## Crystals of space group P3m1 and their calculated minimum optical phonon frequency, effective hole mass and volume per atom

We list below the minimum optical phonon frequency, effective hole mass and volume per atom of 8 crystals of space group P3m1. None of these numbers is measured: all come from PBE+D3(BJ) calculations run in the unnamed code.

```
crystal    min. optical phonon at Γ (cm⁻¹)  hole mass (mₑ)  volume per atom (Å³)
LiAsO2                               159.7             0.5                12.959
Ga8Se5S3                              13.9             0.3                23.323
HfPbN2                                51.9             0.7                19.393
AlGaTe2                               13.2             0.3                30.139
SiPbN2                               119.7             0.4                15.026
Al4Te2SeS                             22.9             0.4                26.572
Mo4Se3S5                              21.5             0.9                18.169
HfSnSe2S2                             23.9             0.3                23.740
```

The volume per atom ranges from 12.959 Å³ for LiAsO2 up to 30.139 Å³ for AlGaTe2. As a rule of thumb, a larger volume per atom goes with a lower minimum optical phonon frequency in this table, with some exceptions. Al4Te2SeS and Ga8Se5S3 go against the tendency. Although the volume per atom of Al4Te2SeS is larger (26.572 Å³ versus 23.323 Å³), its minimum optical phonon frequency is higher than that of Ga8Se5S3 (22.9 cm⁻¹ versus 13.9 cm⁻¹).